### Electron affinity, ionisation energy and band gap for a set of films with (11-20) faces

For 15 films with (11-20) faces, the table gives the electron affinity, ionisation energy and band gap as calculated with RPBE in GPAW 26.7.0. Before these calculations, the structures were relaxed with PBE.

```
crystal           crystal structure                    film  electron affinity (eV)  ionisation energy (eV)  band gap (eV)
Li2ClF(11-20)                  P3m1                  10.7 Å                   1.586                    7.24           5.65
Zn2SeS(11-20)                  P3m1                   7.9 Å                   3.518                    5.95           2.43
GaAlN2(11-20)                  P3m1                   7.9 Å                   3.433                    5.54           2.11
AlGaB2N4(11-20)                P3m1                   5.8 Å                   2.872                    4.95           2.07
SiGeSn2(11-20)                  R3m         4.3 Å, H-capped                   3.000                    4.82           1.82
ScInN2(11-20)                     –  7 Å, Sc at the surface                   2.308                    3.65           1.35
GaCuPCl(11-20)                  R3m                   5.8 Å                   4.179                    5.42           1.24
HgCdSe2(11-20)                 P3m1                   8.8 Å                   4.426                    5.59           1.16
InAlN2(11-20)                     –  7 Å, Al at the surface                   4.242                    5.34           1.10
GaAlSb2(11-20)                 P3m1                  11.0 Å                   3.786                    4.78           0.99
Cd2AsCl(11-20)                 P3m1                   9.0 Å                   4.148                    5.01           0.86
AlIn2AsP2(11-20)               P3m1                   6.2 Å                   4.380                    5.11           0.73
InN(11-20)                        –  7 Å, In at the surface                   4.619                    5.22           0.60
SiSnC2(11-20)                P6_3mc                   6.7 Å                   4.167                    4.74           0.57
TiSiC2(11-20)                  P3m1                   4.9 Å                   3.656                    4.07           0.42
```

The largest band gap belongs to Li2ClF(11-20) (5.65 eV), the smallest band gap to TiSiC2(11-20) (0.42 eV). A larger band gap generally goes with a smaller electron affinity. HgCdSe2(11-20) and TiSiC2(11-20) run against this tendency. HgCdSe2(11-20) has the larger band gap, 1.16 eV against 0.42 eV, but its electron affinity, 4.426 eV, is larger than the 3.656 eV of TiSiC2(11-20). Another counterexample: the band gap is larger for Zn2SeS(11-20) (2.43 eV) than for ScInN2(11-20) (1.35 eV), whereas the electron affinity is larger for Zn2SeS(11-20) (3.518 eV) than for ScInN2(11-20) (2.308 eV). The 3 crystals that contain chlorine have a mean band gap of 2.58 eV. The others have a mean of 1.28 eV.